The table lists the net spin moment per atom and density of states near the Fermi level of 9 crystals of two elements, calculated with MS2 in VASP. The crystal structures had been relaxed beforehand with PBE.

```
crystal   structure  net moment per atom (μB)  DOS within 0.2 eV of the Fermi level (states/eV per atom)
CoRh      CsCl type                      1.61                                                      0.646
FePt3    Cu3Au type                      1.10                                                      0.907
FeCo2         P-3m1                      2.02                                                      0.751
FePt2         P-3m1                      1.25                                                      0.712
CoRh           R-3m                      1.21                                                      1.285
FeNi         P4/mmm                      1.70                                                      0.641
FeB            Pnma                      0.59                                                      0.576
MnFe2          Cmmm                      1.70                                                      0.751
VSe       NiAs type                      1.37                                                      0.311
```

No tendency connects the net spin moment per atom with the density of states near the Fermi level among these crystals. No crystal here exceeds FeCo2 in net spin moment per atom, and none falls below FeB.